The table below lists the calculated density, formation energy and volume per atom of 11 crystals that contain antimony. All values were obtained with PBE in VASP 6.6.1. As PBE usually yields slightly larger volumes than measured, the resulting densities are slightly lower than measured ones.

```
crystal,structure,density (g/cm³),formation energy (eV/atom),volume per atom (Å³)
B4SbN3,Cm,3.9,-0.2860,11.1
Ga4SbAs3,P-43m,5.1,-0.2779,25.3
ZnCdSn2Sb4,Ama2,5.4,-0.0250,34.5
Fe2BSb,P2_1,7.3,0.1905,13.9
InSb,NiAs type,6.7,0.0437,29.3
Ga5In3SbAsP6,Cm,4.6,-0.2696,24.3
CdNiSb4,P2_1/c,7.3,-0.0073,24.9
AlGa2SbAs2,Imm2,4.7,-0.2895,25.8
In4Sb3P,Amm2,5.3,-0.1107,33.8
BiSbS3,C2,4.9,-0.2283,29.0
GaIn2Sb2As,Cm,5.4,-0.1679,31.9
```

There is a general tendency for the formation energy to be higher in crystals whose density is higher. Against this trend, Ga4SbAs3 has a higher density than Ga5In3SbAsP6 (5.1 g/cm³ versus 4.6 g/cm³), and still the formation energy of Ga4SbAs3 is lower: -0.2779 eV/atom against -0.2696 eV/atom.